The table below lists the Fermi velocities of 6 crystals that contain aluminium, as calculated with LDA (VWN)+SOC in FLEUR. Relaxation of the crystal structures had been carried out with PBEsol in advance. It should be noted that the mean atomic mass is taken from the formula rather than from the calculations.

```
crystal      structure  mean Fermi velocity (×10⁵ m/s)  mean atomic mass (u)
Al2Cu           I4/mmm                           11.57                 39.17
Al2Mo           I4/mmm                            3.03                 49.97
ScAlAg2        Heusler                            5.97                 71.92
Al2BiP            R-3m                            9.18                 73.48
Al2Au     antifluorite                           10.28                 83.64
AlCuPtRh         F-43m                            3.72                 97.13
```

Within this table, the mean atomic mass gives no clear indication of the Fermi velocity. The highest Fermi velocity in the table is found for Al2Cu (11.57 ×10⁵ m/s), the lowest for Al2Mo (3.03 ×10⁵ m/s).